Calculations with WC in Quantum ESPRESSO 7.5 were carried out for 11 crystals with the rock-salt structure. The resulting Fermi velocity and mean nearest-neighbour distance are summarized in the table.

```
crystal  mean Fermi velocity (×10⁵ m/s)  mean nearest-neighbour distance (Å)
SnAs                              15.10                                2.855
GaSb                              11.69                                2.851
ZnTe                               6.75                                2.831
SnP                               14.29                                2.763
BeTe                               6.75                                2.662
GaAs                               9.53                                2.658
GaP                                8.37                                2.550
ZrN                               10.22                                2.280
FeO                                3.12                                2.124
VO                                 4.45                                2.067
VN                                 4.59                                2.041
```

- In most cases, the mean nearest-neighbour distance is larger where the Fermi velocity is higher.
- Counter to the trend, ZrN shows a mean nearest-neighbour distance of 2.280 Å, which is smaller than the 2.831 Å found for ZnTe, even though ZrN has the higher Fermi velocity (10.22 ×10⁵ m/s against 6.75 ×10⁵ m/s).
- The Fermi velocity grows monotonically as one element is moved down its group: GaP 8.37 ×10⁵ m/s, GaAs 9.53 ×10⁵ m/s, GaSb 11.69 ×10⁵ m/s.